For 10 films that contain tantalum we computed the mean nearest-neighbour distance and surface energy with EAM in LAMMPS, and the results are collected in the table.

| crystal | crystal structure | film | mean nearest-neighbour distance (Å) | surface energy (J/m²) |
|---|---|---|---|---|
| TaW3(010) | Cmmm | 6.8 Å | 2.74 | 2.4 |
| TaW2Mo2(010) | Fmm2 | 9.1 Å | 2.73 | 2.3 |
| Ta2Co(101) | I4/mcm | 3.9 Å | 2.60 | 2.3 |
| Ta2Ni3(100) | P4/nmm | 9.4 Å | 2.51 | 2.2 |
| TaMo5(010) | Cmmm | 13.5 Å | 2.73 | 2.1 |
| Ta3Mo2(010) | Fmmm | 9.2 Å | 2.76 | 2.1 |
| Ta2CoMo(110) | Heusler | 8.8 Å | 2.66 | 2.0 |
| TaAgW3(010) | Cm | 9.1 Å | 2.72 | 1.9 |
| TaPt3(100) | Pmmn | 4.6 Å | 2.66 | 1.8 |
| TaPd8(100) | I4/mmm | 16.5 Å | 2.73 | 1.6 |

For this set of crystals there is no obvious connection between the mean nearest-neighbour distance and the surface energy.